Calculated maximum zone-centre phonon frequency without LO shift and shear modulus of crystals that contain gallium

Each row of the table is one of 12 crystals that contain gallium. The columns give the maximum zone-centre phonon frequency without LO shift and shear modulus. These are results of LDA calculations in VASP 6.6.1.

\begin{tabular}{lrrr}
\hline
crystal & structure & max. phonon at Γ, no LO shift (cm⁻¹) & shear modulus (GPa) \\
\hline
Ga2Au & antifluorite & 156.56 & 20 \\
GaBi & zinc blende & 185.06 & 23 \\
LiGa2Ir & Heusler & 385.68 & 43 \\
AlGa2As3 & P3m1 & 369.67 & 44 \\
Al2Ga2InP5 & Imm2 & 460.50 & 46 \\
VGaO4 & Cmcm & 967.75 & 61 \\
GaInN2 & P3m1 & 666.40 & 75 \\
GaInN2 & P-4m2 & 629.60 & 77 \\
Li3AlGa2O6 & C2/m & 677.59 & 97 \\
YAlGa2N4 & P2/m & 711.16 & 110 \\
GaN & wurtzite & 697.71 & 113 \\
Sc3Ga2N5 & C2/m & 620.84 & 136 \\
\hline
\end{tabular}

The maximum zone-centre phonon frequency without LO shift ranges from 156.56 cm⁻¹ for Ga2Au to 967.75 cm⁻¹ for VGaO4. The maximum zone-centre phonon frequency without LO shift and the shear modulus tend to rise together. There may be exceptions. Compare VGaO4 with Sc3Ga2N5. VGaO4 has a maximum zone-centre phonon frequency without LO shift of 967.75 cm⁻¹, Sc3Ga2N5 one of 620.84 cm⁻¹. Still, VGaO4 has a lower shear modulus, with 61 GPa against 136 GPa. The mean maximum zone-centre phonon frequency without LO shift is 665.14 cm⁻¹ for the 5 crystals that contain nitrogen. It is 457.54 cm⁻¹ for the others. The maximum zone-centre phonon frequency without LO shift of GaInN2 (P-4m2) is 629.60 cm⁻¹, close to the 620.84 cm⁻¹ of Sc3Ga2N5. Yet the shear modulus of GaInN2 (P-4m2) is 77 GPa, while that of Sc3Ga2N5 is 136 GPa.